Computed electron affinity, band gap and ionisation energy for films that contain nitrogen

For 11 films that contain nitrogen, we calculated the electron affinity, band gap and ionisation energy with RPBE, using SIESTA. The results are collected in the table below. Relaxation of the crystal structures had been carried out earlier, with PBE.

```json
[
  {"crystal": "BN(10-10)", "crystal structure": "wurtzite", "film": "13.3 Å", "electron affinity (eV)": 2.48, "band gap (eV)": 3.9, "ionisation energy (eV)": 6.37},
  {"crystal": "Si2N2O(110)", "crystal structure": "Cmc2_1", "film": "14.2 Å", "electron affinity (eV)": 2.89, "band gap (eV)": 3.7, "ionisation energy (eV)": 6.58},
  {"crystal": "Ge2N2O(010)", "crystal structure": "Cmc2_1", "film": "8.8 Å", "electron affinity (eV)": 4.73, "band gap (eV)": 1.6, "ionisation energy (eV)": 6.37},
  {"crystal": "SiGeN2O(010)", "crystal structure": "Cm", "film": "7.5 Å", "electron affinity (eV)": 4.67, "band gap (eV)": 1.5, "ionisation energy (eV)": 6.19},
  {"crystal": "ZnSiN2(11-20)", "crystal structure": "P3m1", "film": "7.7 Å", "electron affinity (eV)": 3.78, "band gap (eV)": 1.1, "ionisation energy (eV)": 4.91},
  {"crystal": "In5As2P2N(11-20)", "crystal structure": "R3m", "film": "8.3 Å", "electron affinity (eV)": 4.08, "band gap (eV)": 0.9, "ionisation energy (eV)": 4.94},
  {"crystal": "Ba3SbN(11-20)", "crystal structure": "P6_3/mmc", "film": "7.6 Å", "electron affinity (eV)": 0.59, "band gap (eV)": 0.8, "ionisation energy (eV)": 1.39},
  {"crystal": "AlGaPN(11-20)", "crystal structure": "P3m1", "film": "8.9 Å", "electron affinity (eV)": 4.24, "band gap (eV)": 0.7, "ionisation energy (eV)": 4.94},
  {"crystal": "YSc2N3(010)", "crystal structure": "C2/m", "film": "9.9 Å", "electron affinity (eV)": 1.71, "band gap (eV)": 0.6, "ionisation energy (eV)": 2.36},
  {"crystal": "InN(10-10)", "crystal structure": "wurtzite", "film": "9.3 Å", "electron affinity (eV)": 4.41, "band gap (eV)": 0.5, "ionisation energy (eV)": 4.90},
  {"crystal": "ScAl3Ga2N6(010)", "crystal structure": "C2/m", "film": "8.9 Å", "electron affinity (eV)": 4.45, "band gap (eV)": 0.3, "ionisation energy (eV)": 4.74}
]
```

The band gap ranges from 0.3 eV for ScAl3Ga2N6(010) to 3.9 eV for BN(10-10). The band gap and the ionisation energy broadly rise together: a larger band gap usually goes with a higher ionisation energy.

Ba3SbN(11-20) runs against this trend. Its band gap is larger than that of InN(10-10) (0.8 eV against 0.5 eV), yet its ionisation energy is lower (1.39 eV against 4.90 eV). Averaged over the 3 crystals that contain oxygen, the band gap is 2.3 eV. For the remaining crystals, the average is 1.1 eV.